**Summary of computed minimum direct gaps for crystals that contain sulfur**

For 8 crystals that contain sulfur, the minimum direct gaps were calculated with LDA using FLEUR MaX-R8.1. The results are given in the table below. Structural relaxation had been carried out beforehand with PBE, and those structures were used without change. The mean atomic mass was not calculated but followed directly from the formula of each crystal.

<table>
<tr><th>crystal</th><th>structure</th><th>minimum direct gap (eV)</th><th>mean atomic mass (u)</th></tr>
<tr><td>Al2S3</td><td>R-3c</td><td>2.6</td><td>30.0</td></tr>
<tr><td>ZnS</td><td>wurtzite</td><td>1.8</td><td>48.7</td></tr>
<tr><td>GaInCu2S4</td><td>I-4</td><td>0.2</td><td>55.0</td></tr>
<tr><td>CdZnS2</td><td>P3m1</td><td>1.0</td><td>60.5</td></tr>
<tr><td>InS</td><td>Pnnm</td><td>1.6</td><td>73.4</td></tr>
<tr><td>Mg2PbSe2S</td><td>P-3m1</td><td>1.4</td><td>74.3</td></tr>
<tr><td>Hf2SN2</td><td>P-3m1</td><td>1.8</td><td>83.4</td></tr>
<tr><td>KLuTeS</td><td>R3m</td><td>1.8</td><td>93.4</td></tr>
</table>

The minimum direct gap and the mean atomic mass did not show any consistent trend with respect to each other in this set. Of the crystals in the table, Al2S3 had the largest minimum direct gap (2.6 eV) and GaInCu2S4 the smallest minimum direct gap (0.2 eV).